Using SCAN in GPAW 26.7.0, we calculated the net spin moment per atom, degree of spin polarisation near the Fermi level and density of states near the Fermi level of 11 crystals of four elements, and the results are collected in the table below. Each structure had first been relaxed with PBEsol, a separate method from that used for the calculations themselves. The figure for mean atomic mass is no product of the calculations: the formula fixes it.

| crystal | structure | net moment per atom (μB) | degree of spin polarisation (%) | DOS within 0.2 eV of the Fermi level (states/eV per atom) | mean atomic mass (u) |
|---|---|---|---|---|---|
| RbKVF6 | F-43m | 0.1 | 100.0 | 0.8 | 32.17 |
| Ba2FeMoO6 | Fm-3m | 0.4 | 100.0 | 0.2 | 52.24 |
| MnAlFePt | F-43m | 1.0 | 87.7 | 0.6 | 83.21 |
| Sr2FeCuO6 | Fm-3m | 0.5 | 75.2 | 0.3 | 39.06 |
| Sr2FeCoO6 | Fm-3m | 0.6 | 68.1 | 0.4 | 38.60 |
| Mn6ZnSnC2 | P4/mmm | 1.3 | 25.8 | 0.7 | 53.77 |
| FeCoNiPt | Pmmm | 1.5 | 25.4 | 0.4 | 92.14 |
| Co2Pt2SiGe | P3m1 | 0.4 | 23.4 | 0.4 | 101.46 |
| Mn6ZnGaC2 | P4/mmm | 1.3 | 15.6 | 0.6 | 48.88 |
| Co2Ni2SiGe | P3m1 | 0.3 | 7.7 | 0.5 | 55.99 |
| CoCu2SnS4 | I-42m | 0.4 | 4.3 | 0.1 | 54.12 |

FeCoNiPt has the largest net spin moment per atom in the table, 1.5 μB, and RbKVF6 the smallest net spin moment per atom, 0.1 μB. The net spin moment per atom and the mean atomic mass show no clear relation to each other here. The 3 crystals that contain manganese have a mean net spin moment per atom of 1.2 μB, against 0.5 μB for the rest.